Here we have 14 point defects in crystals that contain tellurium, and for each one the table lists the change in volume per atom, density of states near the Fermi level and distance to the site's neighbours, all calculated with PBE+D3(BJ) in VASP.

| crystal | crystal structure | defect | change in volume (%) | DOS within 0.4 eV of the Fermi level (states/eV per atom) | mean distance to neighbours (Å) |
|---|---|---|---|---|---|
| ZrTe2 | CdI2 type | 25% I, +1% biaxial strain in the (0001) plane | 2.52 | 0.470 | 2.9661 |
| Mo4Te5Se3 | Pm | 25% In | 4.31 | 0.493 | 2.9576 |
| MoTeS | Pm | 12.5% Bi | -0.19 | 0.420 | 2.8576 |
| CuTe | Pmmn | 25% Bi | 0.33 | 0.375 | 2.8035 |
| GaTe | P6_3/mmc | Cd-doped, cell of 32 atoms | 0.20 | 0.106 | 2.7243 |
| PtTe2 | CdI2 type | 8.33% Sb | -0.50 | 0.343 | 2.6968 |
| VMo3Te2S6 | P3m1 | Br-doped, cell of 36 atoms | 0.74 | 0.377 | 2.6342 |
| HfTiTe2Se2 | P3m1 | 12.5% As | -1.05 | 0.362 | 2.6175 |
| Pt5Te2Se7S | Cm | 7.14% Cl | 0.68 | 0.310 | 2.6171 |
| Hf2Te2SeS | P3m1 | As-doped, cell of 24 atoms | -0.02 | 0.223 | 2.6154 |
| Pt2TeSe2S | Pm | As-doped, cell of 24 atoms | -0.22 | 0.287 | 2.5431 |
| Pt4Te4Se3S | P3m1 | 25% As | -2.99 | 0.348 | 2.5392 |
| Hf4Te5Se3 | P3m1 | 11.1% P | -1.26 | 0.244 | 2.5217 |
| As2TeC2 | P-3m1 | Se-doped, cell of 35 atoms | -0.87 | 0.244 | 2.3580 |

There's a trend here: go to a larger change in volume per atom and the distance to the site's neighbours tends to be larger too. Take Br-doped VMo3Te2S6 and MoTeS with 12.5% Bi, though. The change in volume per atom of Br-doped VMo3Te2S6 is larger, 0.74 % to -0.19 %, but its distance to the site's neighbours, at 2.6342 Å, is smaller than the 2.8576 Å of MoTeS with 12.5% Bi. A further pair goes against the trend. Comparing Pt5Te2Se7S with 7.14% Cl with PtTe2 with 8.33% Sb, the change in volume per atom is 0.68 % against -0.50 %, so Pt5Te2Se7S with 7.14% Cl has the larger change in volume per atom, while its distance to the site's neighbours comes out smaller: 2.6171 Å against 2.6968 Å. Nothing in the table has a change in volume per atom above that of Mo4Te5Se3 with 25% In, 4.31 %, or below that of Pt4Te4Se3S with 25% As, -2.99 %. On average, the 3 crystals that contain molybdenum come to a change in volume per atom of 1.62 %, while the remaining crystals average -0.29 %.